The table below lists 10 films that contain oxygen with their mean nearest-neighbour distance, minimum direct gap and ionisation energy. All values were calculated with optB88-vdW in SIESTA.

| crystal | crystal structure | film | mean nearest-neighbour distance (Å) | minimum direct gap (eV) | ionisation energy (eV) |
|---|---|---|---|---|---|
| CdSnO3(100) | C2/m | 17.4 Å | 2.107 | 0.58 | 6.9 |
| Sr2PdO3(001) | – | 13 Å, Sr at the surface | 2.195 | 0.49 | 2.7 |
| SrCaPdO3(001) | – | 13 Å, Ca at the surface | 2.167 | 0.51 | 3.6 |
| BaSrPdO3(001) | – | 13 Å, Ba at the surface | 2.225 | 0.56 | 2.1 |
| SiO2(100) | P4_2/mnm | 4.2 Å | 1.718 | 4.42 | 9.1 |
| ZrO2(001) | I4_1/amd | 13.3 Å | 2.087 | 3.11 | 5.9 |
| CuAgO(100) | P4_322 | 4.4 Å | 1.939 | 0.25 | 5.4 |
| Cd2SnO4(010) | Pbam | 5.1 Å | 2.136 | 0.82 | 5.9 |
| HfO2(010) | P2_12_12 | 7.7 Å | 2.008 | 2.30 | 3.9 |
| ZnO(10-10) | – | 11 Å, Zn at the surface | 1.949 | 1.11 | 6.1 |

In most cases, the crystal with the larger mean nearest-neighbour distance has the lower ionisation energy. CdSnO3(100) and CuAgO(100) go against this tendency. With a mean nearest-neighbour distance of 2.107 Å, CdSnO3(100) is above CuAgO(100) (1.939 Å), while the ionisation energy of CdSnO3(100), 6.9 eV, is higher than that of CuAgO(100), 5.4 eV. Looking at the mean nearest-neighbour distance column, the values range from 1.718 Å for SiO2(100) up to 2.225 Å for BaSrPdO3(001).